MACE calculations with MACE-MPA-0 supplied the maximum zone-centre phonon frequency without LO shift, elastic constant C44 and bulk modulus of the 14 crystals that contain silver tabulated below. Whether each of these crystals can actually be made is not shown by such calculations. Some of them exist only on paper.

```
crystal             max. phonon at Γ, no LO shift (cm⁻¹)  C44 (GPa)  bulk modulus (GPa)
TiAlAg (I4mm)                                      297.3      85.72                 116
NiCu2Ag (P4/mmm)                                   219.8      82.93                 129
Cu5Ag (P4/mmm)                                     224.8      69.34                 120
TaAg3 (Cu3Au type)                                 134.4      54.22                 116
Co3Ag2Ru (P3m1)                                    242.9      37.16                 155
Al2CuAgO4 (P-6m2)                                  731.9      35.14                 164
AgGaS2 (I-42d)                                     324.8      27.76                  57
NaNb2AgO6 (R3)                                     856.0      25.89                 105
InNiAg (P3m1)                                      165.7      24.53                 102
SrAg4P2 (R-3m)                                     209.4      22.16                  65
NaAgO (R3m)                                        326.5      21.96                  52
Na5Ag3O4 (I4/mmm)                                  520.9      16.69                  41
Ag2HgO2 (I4/mmm)                                   494.3      10.70                  73
InAgGe2O6 (R-3)                                    555.5       0.79                  75
```

A higher bulk modulus goes, on the whole, with a higher elastic constant C44. Al2CuAgO4 runs against this tendency: its bulk modulus of 164 GPa is higher than that of TiAlAg (116 GPa), yet its elastic constant C44, 35.14 GPa, is lower than the 85.72 GPa of TiAlAg. The bulk modulus ranges from 41 GPa for Na5Ag3O4 to 164 GPa for Al2CuAgO4. Among the 3 crystals that contain copper, the bulk modulus averages 138 GPa. The remaining crystals average 87 GPa.